For this comparison I took 7 point defects in crystals that contain tin and calculated their distance to the site's neighbours and change in volume per atom with PET-OMat-S, using UPET 0.3.1.

```
crystal,crystal structure,defect,mean distance to neighbours (Å),change in volume (%)
HfSn3O8,Pmmm,"P-doped, cell of 24 atoms",2.424,5.6
Ge5Sn3,P3m1,5.56% In,2.654,0.0
SnO2,rutile,25% Na,2.266,6.1
Ba2ZrSnO6,P4/mmm,"In-doped, cell of 40 atoms",2.167,0.4
Cu2ZnSnSe4,I-42m,"Ag-doped, cell of 32 atoms",2.612,1.6
Si6SnC,P-42m,4.17% In,2.600,1.7
Ge2SnN4,Imma,6.25% C,2.068,1.0
```

Of all the crystals in the table, SnO2 with 25% Na has the largest change in volume per atom, 6.1 %. The smallest change in volume per atom, 0.0 %, belongs to Ge5Sn3 with 5.56% In. There is no obvious pattern connecting the change in volume per atom with the distance to the site's neighbours in this set. On average, the change in volume per atom is 4.0 % for the 3 crystals that contain oxygen and 1.1 % for the rest.